For 15 films with (11-20) faces, the surface energy, ionisation energy and minimum direct gap given here were obtained from calculations with PBE, performed in Quantum ESPRESSO 7.5.

| crystal | crystal structure | film | surface energy (J/m²) | ionisation energy (eV) | minimum direct gap (eV) |
|---|---|---|---|---|---|
| Na3Ag2Cl5(11-20) | R-3m | 6.1 Å | 0.27 | 5.3 | 2.464 |
| Mg3ZnO4(11-20) | P3m1 | 6.6 Å | 1.18 | 5.5 | 2.371 |
| Ba2SO(11-20) | P3m1 | 6.9 Å | 0.22 | 3.8 | 2.053 |
| Mg2PCl(11-20) | P3m1 | 11.9 Å | 0.57 | 5.0 | 1.564 |
| SrMoGeO6(11-20) | P312 | 7.7 Å | 0.67 | 7.2 | 1.487 |
| ZnSiN2(11-20) | R3m | 6.1 Å | 1.01 | 5.6 | 1.474 |
| AlGa2B2P5(11-20) | R3m | 3.6 Å | 0.40 | 5.4 | 1.471 |
| ZnCd2Te3(11-20) | P3m1 | 9.1 Å | 0.18 | 5.3 | 1.454 |
| ScCuS2(11-20) | P3m1 | 9.4 Å | 0.60 | 4.9 | 1.163 |
| MgHg4S5(11-20) | R3m | 8.4 Å | 0.21 | 5.8 | 1.011 |
| Zn3CdO4(11-20) | P3m1 | 8.4 Å | 0.69 | 5.9 | 0.968 |
| TiSiC2(11-20) | P3m1 | 8.0 Å | 1.94 | 4.4 | 0.858 |
| In3Sb2P(11-20) | P3m1 | 9.1 Å | 0.34 | 4.8 | 0.785 |
| GaInN2(11-20) | R3m | 5.1 Å | 1.35 | 5.1 | 0.632 |
| K4BeAsP(11-20) | R3m | 11.3 Å | 0.30 | 2.7 | 0.566 |

Within this table, the surface energy and the minimum direct gap show no clear relation to each other. Of all the entries, TiSiC2(11-20) shows the highest surface energy (1.94 J/m²), while ZnCd2Te3(11-20) shows the lowest surface energy (0.18 J/m²).